# Crystals of space group P-3m1 that contain arsenic: density, volume per atom and density of states near the Fermi level

13 crystals of space group P-3m1 that contain arsenic with their density, volume per atom and density of states near the Fermi level, calculated with PBE in VASP. Whether each of these crystals can be made is not shown by such calculations, and some are known only on paper.

```
crystal	density (g/cm³)	volume per atom (Å³)	DOS within 0.2 eV of the Fermi level (states/eV per atom)
MnNiAs2	7.31	14.956	0.582
Nb2BiAsS4	5.97	20.788	0.292
VCrAs2	6.49	16.157	0.659
CoAuAs2	9.88	17.054	0.721
CaV2As2	4.92	19.688	0.480
CoNiAs2	7.85	14.141	0.676
VMoAs2	7.81	15.765	0.595
VWAs2	10.11	15.788	0.582
NbMnAs2	7.30	16.931	0.762
VMnAs2	6.70	15.833	0.739
CoAgAs2	7.65	17.190	0.683
Y2AsTe2S	5.84	25.600	0.815
GaIn2SbAs2	6.57	24.050	0.503
```

On the whole, the larger the volume per atom, the lower the density. CoAuAs2 and MnNiAs2 go against this. CoAuAs2 has the larger volume per atom (17.054 Å³ against 14.956 Å³) but a higher density (9.88 g/cm³ against 7.31 g/cm³). Density is mean atomic mass over volume per atom. For CoAuAs2 the mass is 101.44 u, for MnNiAs2 only 65.87 u, so CoAuAs2 is denser although each atom takes up more room. The volume per atom of VMoAs2 (15.765 Å³) is close to that of VWAs2 (15.788 Å³), while their density differs clearly, 7.81 g/cm³ against 10.11 g/cm³.